Crystals that contain zirconium: density and mean nearest-neighbour distance

The entries in the table are the density and mean nearest-neighbour distance of 10 crystals that contain zirconium, computed with PET-MAD-S 1.6 in UPET. Unlike the other columns, the mean atomic mass needs no calculation. It is fixed by the formula alone.

```
crystal      structure  mean atomic mass (u)  density (g/cm³)  mean nearest-neighbour distance (Å)
ZrTiO4        P2_12_12                    34             4.94                                 1.96
Zr2Si6Ge3C5       P3m1                    39             4.47                                 2.05
ZrAl2         P6_3/mmc                    48             4.61                                 2.76
ZrHfO4           P-4m2                    56             8.24                                 2.06
Zr4HfNb2N7        C2/m                    59             8.37                                 2.25
Zr2SiGe           Pmmm                    71             6.28                                 2.75
ZrHf3Si4          Pmmm                    92             8.63                                 2.69
Zr6VTe2          P-62m                    95             7.24                                 2.86
ZrHfTaSi            Pm                   120            10.37                                 2.69
ZrPdPb2         P4/nmm                   153            11.28                                 2.95
```

As a rule, though not always, a crystal with a higher mean atomic mass also has a larger mean nearest-neighbour distance. An exception is found in ZrHf3Si4 and ZrAl2, where the crystal with the higher mean atomic mass, ZrHf3Si4 (92 u against 48 u), has the smaller mean nearest-neighbour distance, 2.69 Å against 2.76 Å. The mean nearest-neighbour distance ranges from 1.96 Å for ZrTiO4 to 2.95 Å for ZrPdPb2.